The table lists the gap between filled and empty levels and maximum atomic spin moment of 7 point defects in crystals that contain oxygen, calculated with r2SCAN in VASP. All crystal structures had previously been relaxed using PBE.

| crystal | crystal structure | defect | gap between filled and empty levels (eV) | max. spin moment of an atom (μB) |
|---|---|---|---|---|
| Ge2N2O | Cmc2_1 | 25% H | 0.35 | 0.2 |
| Mg3Zn4CdO8 | Pm | Mg vacancy (site 3 of 3), cell of 31 atoms | 0.00 | 0.4 |
| MgCdO2 | P3m1 | Cd vacancy, cell of 35 atoms | 0.00 | 0.4 |
| LaTaO4 | Cmc2_1 | 12.5% N | 1.10 | 0.5 |
| NaHO | P2_1/m | O interstitial, cell of 25 atoms | 0.47 | 1.0 |
| HfO2 | P2_1/c | 6.25% N | 1.05 | 0.5 |
| NaO | P-62m | Na vacancy (site 2 of 2), cell of 35 atoms | 0.00 | 0.1 |

In general, the maximum atomic spin moment is larger where the gap between filled and empty levels is larger. An exception appears when Ge2N2O with 25% H is compared with the Mg vacancy in Mg3Zn4CdO8. With a gap between filled and empty levels of 0.35 eV against 0.00 eV, Ge2N2O with 25% H has the larger gap between filled and empty levels, while its maximum atomic spin moment (0.2 μB) is smaller than that of the Mg vacancy in Mg3Zn4CdO8 (0.4 μB).